**Calculated density and volume per atom of crystals of two elements**

Calculated values of the density and volume per atom are reported for 14 crystals of two elements. VASP 6.6.1 was used throughout, with LAK as the method.

<table>
<tr><th>crystal</th><th>density (g/cm³)</th><th>volume per atom (Å³)</th></tr>
<tr><td>CdPt3 (Cu3Au type)</td><td>17.0</td><td>17.08</td></tr>
<tr><td>Pt2Si (P6_3/mmc)</td><td>14.9</td><td>15.54</td></tr>
<tr><td>WSb2 (Pa-3)</td><td>9.1</td><td>25.94</td></tr>
<tr><td>Nb3Ge (Pm-3n)</td><td>8.1</td><td>18.08</td></tr>
<tr><td>OsO3 (ReO3 type)</td><td>7.4</td><td>13.40</td></tr>
<tr><td>HfAl3 (Cu3Au type)</td><td>6.3</td><td>17.01</td></tr>
<tr><td>MgTe (rock salt)</td><td>4.7</td><td>27.09</td></tr>
<tr><td>Ti5Si3 (P6_3/mcm)</td><td>4.3</td><td>15.69</td></tr>
<tr><td>Y2O3 (P6/mmm)</td><td>4.0</td><td>18.97</td></tr>
<tr><td>ScN (P6_3/mmc)</td><td>3.5</td><td>13.81</td></tr>
<tr><td>ZnCl2 (Pnnm)</td><td>3.5</td><td>21.36</td></tr>
<tr><td>CaO (rock salt)</td><td>3.3</td><td>14.15</td></tr>
<tr><td>AlB2 (P6/mmm)</td><td>3.2</td><td>8.40</td></tr>
<tr><td>MgS2 (Pa-3)</td><td>2.6</td><td>19.16</td></tr>
</table>

No consistent trend linking the density to the volume per atom can be identified from the values listed. The density is obtained as the mean atomic mass in u divided by the volume per atom in Å³, multiplied by 1.6605 to give g/cm³.